# Crystals that contain indium, calculated maximum zone-centre phonon frequency without LO shift, density and mean nearest-neighbour distance

For 10 crystals that contain indium we have calculated the maximum zone-centre phonon frequency without LO shift, density and mean nearest-neighbour distance with LDA, and the runs were done in CP2K 2026.2. The results are tabulated below. No calculation was needed for the mean atomic mass, which is fixed by the formula.

```
crystal,structure,"max. phonon at Γ, no LO shift (cm⁻¹)",density (g/cm³),mean atomic mass (u),mean nearest-neighbour distance (Å)
In2Sn,antifluorite,106.99,6.7,116.1,3.04
In2Te3,Cmc2_1,189.66,6.3,122.5,2.80
In2Se2S,P-3m1,225.29,5.9,83.9,2.66
GaIn2SbAs2,P3m1,246.32,5.7,95.2,2.57
AlInBi2,R3m,285.53,6.9,139.9,2.75
Al2InSb3,I-4m2,331.70,4.9,89.0,2.67
In3AsP2,Imm2,331.90,5.2,80.2,2.54
AlGaIn2Se6,P-6m2,359.16,5.6,80.0,2.55
InBAsP,Pmm2,612.26,5.2,57.9,2.18
InBP2,P3m1,711.06,4.5,46.9,2.11
```

For maximum zone-centre phonon frequency without LO shift, the extremes are InBP2 at 711.06 cm⁻¹ and In2Sn at 106.99 cm⁻¹, the former being the highest and the latter the lowest in the set. By and large, the maximum zone-centre phonon frequency without LO shift falls as the mean nearest-neighbour distance rises. Crystals whose mean nearest-neighbour distance is larger tend to have a maximum zone-centre phonon frequency without LO shift that is lower. Compare AlInBi2 and In2Se2S. Although AlInBi2 has the larger mean nearest-neighbour distance (2.75 Å, with 2.66 Å for In2Se2S), its maximum zone-centre phonon frequency without LO shift is higher, at 285.53 cm⁻¹ against 225.29 cm⁻¹. Averaged over the 3 crystals that contain phosphorus, the maximum zone-centre phonon frequency without LO shift is 551.74 cm⁻¹. For the remainder the average is 249.24 cm⁻¹.